Entries: 13 crystals that contain indium. For each, elastic constant C12, shear modulus, elastic constant C11 and transverse speed of sound as calculated with PBE (SIESTA).

```json
[
  {"crystal": "ScInO3", "structure": "R3c", "C12 (GPa)": 137.76, "shear modulus (GPa)": 66.3, "C11 (GPa)": 272.5, "transverse speed of sound (km/s)": 3.50},
  {"crystal": "AlIn3N4", "structure": "P3m1", "C12 (GPa)": 89.06, "shear modulus (GPa)": 57.1, "C11 (GPa)": 203.3, "transverse speed of sound (km/s)": 3.11},
  {"crystal": "In3CoCu", "structure": "P3m1", "C12 (GPa)": 70.76, "shear modulus (GPa)": 41.6, "C11 (GPa)": 134.0, "transverse speed of sound (km/s)": 2.26},
  {"crystal": "AlInP2", "structure": "R3m", "C12 (GPa)": 43.21, "shear modulus (GPa)": 37.7, "C11 (GPa)": 125.2, "transverse speed of sound (km/s)": 3.26},
  {"crystal": "In2Pt", "structure": "antifluorite", "C12 (GPa)": 69.87, "shear modulus (GPa)": 24.6, "C11 (GPa)": 116.2, "transverse speed of sound (km/s)": 1.55},
  {"crystal": "InAg3", "structure": "Cu3Au type", "C12 (GPa)": 78.00, "shear modulus (GPa)": 23.1, "C11 (GPa)": 96.7, "transverse speed of sound (km/s)": 1.56},
  {"crystal": "InAlSb2", "structure": "P-4m2", "C12 (GPa)": 18.59, "shear modulus (GPa)": 24.4, "C11 (GPa)": 81.0, "transverse speed of sound (km/s)": 2.26},
  {"crystal": "In2Au", "structure": "antifluorite", "C12 (GPa)": 45.57, "shear modulus (GPa)": 16.7, "C11 (GPa)": 77.1, "transverse speed of sound (km/s)": 1.33},
  {"crystal": "AlIn2Sb3", "structure": "I-4m2", "C12 (GPa)": 18.06, "shear modulus (GPa)": 22.3, "C11 (GPa)": 74.5, "transverse speed of sound (km/s)": 2.12},
  {"crystal": "In4As3P", "structure": "I-42m", "C12 (GPa)": 37.83, "shear modulus (GPa)": 26.4, "C11 (GPa)": 73.0, "transverse speed of sound (km/s)": 2.28},
  {"crystal": "GaInSb2", "structure": "R-3m", "C12 (GPa)": 35.19, "shear modulus (GPa)": 13.4, "C11 (GPa)": 68.8, "transverse speed of sound (km/s)": 1.43},
  {"crystal": "La3In", "structure": "Cu3Au type", "C12 (GPa)": 31.63, "shear modulus (GPa)": 19.0, "C11 (GPa)": 57.5, "transverse speed of sound (km/s)": 1.70},
  {"crystal": "Cs4In3TlI8", "structure": "P-3m1", "C12 (GPa)": 10.47, "shear modulus (GPa)": 4.3, "C11 (GPa)": 15.2, "transverse speed of sound (km/s)": 1.01}
]
```

Crystals with a higher elastic constant C11 mostly have a higher elastic constant C12 as well. Exception: InAlSb2 has the higher elastic constant C11 (81.0 GPa vs 73.0 GPa for In4As3P), but its elastic constant C12 is lower (18.59 GPa vs 37.83 GPa).